Listed are 16 point defects in crystals that contain aluminium with their maximum atomic spin moment and maximum gap near the Fermi level, as calculated in CP2K with PBE+D3. Relaxation of the structures had been done with PBEsol, ahead of the calculations listed here.

| crystal | crystal structure | defect | max. spin moment of an atom (μB) | max. gap near the Fermi level (eV) |
|---|---|---|---|---|
| La3Al3N2O6 | Cm | Al vacancy (4-fold site), cell of 27 atoms | 1.3 | 1.66 |
| AlGaO3 | R32 | N-doped, cell of 40 atoms | 0.8 | 2.56 |
| Al2GaInO6 | Cm | N-doped, cell of 30 atoms | 0.7 | 1.99 |
| AlN | wurtzite | Al vacancy, +2.4% biaxial strain in the (0001) plane, cell of 47 atoms | 0.7 | 2.80 |
| LiAlSn2O6 | R3 | Sn vacancy (site 1 of 2), cell of 39 atoms | 0.7 | 1.49 |
| KAlF4 | P4/mbm | F interstitial, cell of 25 atoms | 0.6 | 5.59 |
| Al6Te2Se3S | – | Sb-doped, sheet, cell of 36 atoms | 0.6 | 1.25 |
| Al5GaP6 | P3m1 | Al vacancy (site 3 of 5), cell of 35 atoms | 0.5 | 1.19 |
| Al2O3 | R-3c | Pb-doped, cell of 40 atoms | 0.5 | 2.85 |
| GaAlN2 | C222 | N interstitial, −1.5% biaxial strain in the (110) plane, cell of 33 atoms | 0.4 | 1.24 |
| AlBN2 | Pmc2_1 | 12.5% Hg | 0.3 | 3.28 |
| AlGaIn2N4 | I-4 | In vacancy (site 1 of 2), +1.5% biaxial strain in the (001) plane, cell of 31 atoms | 0.3 | 0.25 |
| Al5As3P2 | Imm2 | As vacancy (site 2 of 2), cell of 29 atoms | 0.2 | 0.56 |
| MgAlInO4 | R3m | Mg-on-Al antisite, cell of 28 atoms | 0.2 | 2.61 |
| AlGa2InO6 | R3 | Hg-doped, cell of 40 atoms | 0.1 | 2.01 |
| AlInO3 | R3c | Zn-doped, cell of 40 atoms | 0.1 | 2.27 |

The maximum gap near the Fermi level and the maximum atomic spin moment did not follow each other in any clear way here.